Lattice thermal conductivity at 300 K, density and mean nearest-neighbour distance in crystals that contain cadmium

Here we collect the lattice thermal conductivity at 300 K, density and mean nearest-neighbour distance of 12 crystals that contain cadmium. The values come from calculations with PET-OMat-S+D3(BJ), run in UPET 0.3.1.

```
crystal,structure,lattice thermal conductivity at 300 K (W/(m K)),density (g/cm³),mean nearest-neighbour distance (Å)
Be3CdSe4,P-43m,11.87,4.86,2.30
Zn3CdS4,Pmm2,13.77,4.37,2.36
Zn3CdSe4,Pmm2,7.14,5.39,2.48
CdS,P6_3mc,9.87,4.76,2.54
CdS,R3m,10.14,4.76,2.54
Mg3CdSe4,P-43m,6.42,3.92,2.57
Cd3TeS2,P3m1,2.29,5.20,2.58
LiCdP,half-Heusler,6.30,4.56,2.61
Zn3CdTe4,Pmm2,6.53,5.73,2.66
CdPbAs2,I-42d,3.58,6.52,2.67
CdBr2,R-3m,1.68,5.16,2.80
CsCdP,P4/nmm,2.13,5.28,3.00
```

Zn3CdS4 has the highest lattice thermal conductivity at 300 K in the table, 13.77 W/(m K). CdBr2 has the lowest, 1.68 W/(m K). In most cases, a higher lattice thermal conductivity at 300 K comes with a smaller mean nearest-neighbour distance. Zn3CdTe4 and Cd3TeS2 go against this trend. Zn3CdTe4 has the higher lattice thermal conductivity at 300 K of the two, 6.53 W/(m K) against 2.29 W/(m K). Yet its mean nearest-neighbour distance is larger: 2.66 Å against 2.58 Å. The series Zn3CdS4 13.77 W/(m K), Zn3CdSe4 7.14 W/(m K), Zn3CdTe4 6.53 W/(m K) changes one element down a group. Its lattice thermal conductivity at 300 K goes down at each step.